Lattice parameter a and Young's modulus for a set of crystals of space group I-42d

This section collects lattice parameter a and Young's modulus for 8 crystals of space group I-42d. The values are results of HSE06 calculations carried out with VASP. The mean atomic mass requires no calculation of the crystal. It is obtained from the formula alone.

| crystal | a (Å) | mean atomic mass (u) | Young's modulus (GPa) |
|---|---|---|---|
| Cd2TeS | 6.227 | 96.12 | 44.4 |
| AlCuTe2 | 6.073 | 86.43 | 66.8 |
| Cd2SeS | 6.014 | 83.96 | 47.4 |
| CdSiAs2 | 5.912 | 72.58 | 92.1 |
| AlCuSe2 | 5.632 | 62.12 | 79.2 |
| CdSiP2 | 5.691 | 50.61 | 111.6 |
| MgSiP2 | 5.711 | 28.58 | 98.9 |
| SiO2 | 5.035 | 20.03 | 68.8 |

There is a general tendency for the Young's modulus to be lower in crystals whose mean atomic mass is higher. Not every pair follows the rule. For CdSiAs2 the mean atomic mass is 72.58 u and for SiO2 it is 20.03 u, yet the Young's modulus of CdSiAs2 (92.1 GPa) is higher than that of SiO2 (68.8 GPa).